## C-axis thermal expansion coefficient at 300 K, maximum zone-centre phonon frequency without LO shift and shear modulus across crystals that contain copper

This table lists 6 crystals that contain copper. For each one it gives the c-axis thermal expansion coefficient at 300 K, maximum zone-centre phonon frequency without LO shift and shear modulus. All values were calculated with PBEsol in VASP 6.6.1.

```
crystal   structure  c-axis thermal expansion coefficient at 300 K (×10⁻⁶/K)  max. phonon at Γ, no LO shift (cm⁻¹)  shear modulus (GPa)
BaCu2Se2     I4/mmm                                                    13.21                                184.04                   25
SrCu2Se2     I4/mmm                                                    12.92                                187.34                   24
K3Cu3As2       R-3m                                                     8.53                                294.09                   13
AlCu        WC type                                                     8.50                                317.07                   53
Al2NiCu       P-6m2                                                     7.71                                350.69                   69
InCuO2     P6_3/mmc                                                     2.07                                710.33                   37
```

Which crystal has the highest maximum zone-centre phonon frequency without LO shift? That's InCuO2, at 710.33 cm⁻¹. The lowest belongs to BaCu2Se2, at 184.04 cm⁻¹. The ranking by the c-axis thermal expansion coefficient at 300 K is the ranking by the maximum zone-centre phonon frequency without LO shift turned upside down. No exceptions.